**Films with (110) faces that contain nickel: density of states near the Fermi level, surface energy, maximum atomic spin moment and work function**

The table lists the density of states near the Fermi level, surface energy, maximum atomic spin moment and work function of 15 films with (110) faces that contain nickel, calculated with PBEsol in VASP 6.6.1.

\begin{tabular}{lrrrrrr}
\hline
crystal & crystal structure & film & DOS within 0.2 eV of the Fermi level (states/eV per atom) & surface energy (J/m²) & max. spin moment of an atom (μB) & work function (eV) \\
\hline
Fe4Ni(110) & I4/m & 8.8 Å & 1.15 & 2.99 & 2.927 & 4.160 \\
MnNiSb(110) & half-Heusler & 8.2 Å & 0.37 & 1.44 & 3.777 & 4.424 \\
NiCu(110) & C2/m & 9.5 Å & 1.17 & 2.44 & 0.481 & 4.549 \\
Fe5Co2Ni3(110) & P2/m & 6.4 Å & 1.03 & 2.82 & 2.904 & 4.558 \\
MnInNi2(110) & Heusler & 8.4 Å & 0.68 & 1.57 & 3.724 & 4.565 \\
Fe5CoNi4(110) & P2/m & 4.3 Å & 1.09 & 2.80 & 2.884 & 4.609 \\
Fe2Ni3Ru(110) & P4/mmm & 3.5 Å & 1.29 & 2.67 & 2.892 & 4.823 \\
Fe2CoNi(110) & P4/mmm & 8.1 Å & 0.82 & 2.23 & 2.889 & 4.859 \\
FeCoNi2(110) & P4mm & 5.2 Å & 1.31 & 2.75 & 2.904 & 4.865 \\
Co2Ni(110) & I4/mmm & 5.2 Å & 1.52 & 2.88 & 1.874 & 4.934 \\
Fe5Co4Ni(110) & P4/mmm & 7.9 Å & 0.74 & 2.49 & 2.895 & 4.936 \\
Ni3Cu2(110) & I4/mmm & 5.2 Å & 1.48 & 2.35 & 0.655 & 4.982 \\
Fe2Co3Ni(110) & Pmm2 & 6.0 Å & 1.13 & 2.45 & 2.743 & 5.080 \\
NiPd(110) & P4/mmm & 7.5 Å & 1.68 & 2.09 & 0.847 & 5.084 \\
FeNi2Pt(110) & Imma & 8.5 Å & 0.86 & 2.08 & 3.015 & 5.281 \\
\hline
\end{tabular}

- Crystals with a larger maximum atomic spin moment tend to have a lower density of states near the Fermi level, though not in every case.
- Compared with Fe2CoNi(110), Fe4Ni(110) has the larger maximum atomic spin moment (2.927 μB against 2.889 μB) and still the higher density of states near the Fermi level (1.15 states/eV per atom against 0.82 states/eV per atom).
- FeCoNi2(110) and Fe5CoNi4(110) form a further exception: FeCoNi2(110) has the larger maximum atomic spin moment (2.904 μB against 2.884 μB), yet its density of states near the Fermi level is higher than that of Fe5CoNi4(110) (1.31 states/eV per atom against 1.09 states/eV per atom).
- A near match in maximum atomic spin moment (2.904 μB for FeCoNi2(110), 2.895 μB for Fe5Co4Ni(110)) comes with a clear gap in density of states near the Fermi level (1.31 states/eV per atom against 0.74 states/eV per atom).
- NiPd(110) has the highest density of states near the Fermi level in the table (1.68 states/eV per atom). The lowest belongs to MnNiSb(110) (0.37 states/eV per atom).